## Worked example with point defects in crystals that contain oxygen and their maximum gap near the Fermi level and distance to the site's neighbours

Each row of the table below is one of 9 point defects in crystals that contain oxygen. The columns give the maximum gap near the Fermi level and distance to the site's neighbours, which we calculated with r2SCAN in VASP 6.6.1.

```
crystal     crystal structure                      defect  max. gap near the Fermi level (eV)  mean distance to neighbours (Å)
Na2CO3                   C2/m                       25% B                                4.43                             1.36
Na3SbO4                 P-43n   P-doped, cell of 32 atoms                                2.87                             1.56
Cr2CoO4                spinel  Ga-doped, cell of 28 atoms                                0.93                             1.90
VCrO4                    Cmcm                      25% Hf                                1.39                             1.93
BaSrTi2O6                P4mm                     8.33% N                                1.40                             1.96
Ba2SrHf3O9               Cmmm                     5.56% F                                4.25                             2.17
Li2ZrTeO6                  R3  Hg-doped, cell of 40 atoms                                3.22                             2.18
ZnO                 rock salt  Se-doped, cell of 54 atoms                                1.12                             2.37
CsHSO4                 P2_1/c   K-doped, cell of 28 atoms                                6.35                             3.18
```

The largest maximum gap near the Fermi level in the table belonged to K-doped CsHSO4, with 6.35 eV, and the smallest to Ga-doped Cr2CoO4, with 0.93 eV. We looked for a trend between the maximum gap near the Fermi level and the distance to the site's neighbours and did not find one in this table.